Work function and density of states near the Fermi level of films that contain silicon

Here are the work function and density of states near the Fermi level for 16 films that contain silicon. All values were calculated with PBEsol, using VASP. I should mention that the geometries were relaxed with PBE before these calculations were done.

```
crystal         crystal structure    film  work function (eV)  DOS within 0.2 eV of the Fermi level (states/eV per atom)
CoSi2(111)               fluorite   9.3 Å                5.23                                                      0.687
NiPdSiGe(010)              Pmc2_1   6.1 Å                4.28                                                      0.540
IrSi(100)                    Pnma   8.4 Å                5.07                                                      0.652
TiVCo2Si2(010)             P2_1/m   7.3 Å                4.62                                                      1.210
Ni2SiGe(010)               Pmc2_1  17.3 Å                4.41                                                      0.440
CoAuSi2(010)               Pmn2_1  11.0 Å                4.86                                                      0.353
TiSi(010)                    Pnma  11.0 Å                4.00                                                      0.583
WMoSi4(100)                  C2/m  11.8 Å                4.53                                                      0.438
CoNiSiGe(010)              Pmc2_1  11.8 Å                4.36                                                      0.383
TiSi2(010)                   Fddd   8.3 Å                4.57                                                      0.545
WSi2(100)                  I4/mmm   8.1 Å                5.07                                                      0.613
Re2SiGe(100)                 P2_1   9.7 Å                4.56                                                      0.707
LaIr2Si2(100)              I4/mmm   4.1 Å                4.15                                                      0.712
CaAlSi(11-20)               P-6m2  16.8 Å                4.16                                                      0.389
ZrTiSi2(010)               Pmc2_1  10.4 Å                3.81                                                      0.747
ZrTiSi4(010)               P2_1/m   5.4 Å                4.37                                                      0.532
```

Knowing the density of states near the Fermi level of one of these crystals doesn't tell you much about its work function. On average, the density of states near the Fermi level is 0.723 states/eV per atom for the 5 crystals that contain titanium and 0.538 states/eV per atom for the remaining ones. The density of states near the Fermi level ranges from 0.353 states/eV per atom for CoAuSi2(010) to 1.210 states/eV per atom for TiVCo2Si2(010).